### Calculated Young's modulus, elastic constant C12 and elastic constant C11 of crystals of space group R3m that contain germanium

I ran MACE-MPA-0 calculations in MACE for 8 crystals of space group R3m that contain germanium. The table gives the resulting Young's modulus, elastic constant C12 and elastic constant C11 for each of them.

| crystal | Young's modulus (GPa) | C12 (GPa) | C11 (GPa) |
|---|---|---|---|
| GeSe | 38.4 | 24.9 | 80.88 |
| Si6Ge3SnC4 | 49.7 | 76.8 | 197.77 |
| Si9Ge5 | 115.3 | 50.4 | 149.97 |
| Si2Ge5Sn3 | 68.3 | 48.7 | 104.62 |
| GeS | 53.0 | 32.7 | 90.15 |
| GeSnTeSe | 35.1 | 20.2 | 64.09 |
| Si6GeSn | 98.2 | 52.0 | 131.32 |
| GeTe | 38.6 | 20.5 | 72.87 |

On the whole, elastic constant C11 rises with elastic constant C12 in this table, though not in every case. There are exceptions, such as Si6GeSn and Si9Ge5: Si6GeSn has the higher elastic constant C12 (52.0 GPa against 50.4 GPa), yet its elastic constant C11 is lower (131.32 GPa against 149.97 GPa). The 4 crystals that contain silicon have a mean elastic constant C11 of 145.92 GPa. For the others the mean is 77.00 GPa. The highest elastic constant C11 in the table belongs to Si6Ge3SnC4 (197.77 GPa), the lowest to GeSnTeSe (64.09 GPa). Along GeS 90.15 GPa, GeSe 80.88 GPa, GeTe 72.87 GPa only one element is replaced, each time by the next one down the same group, and the elastic constant C11 goes down every time.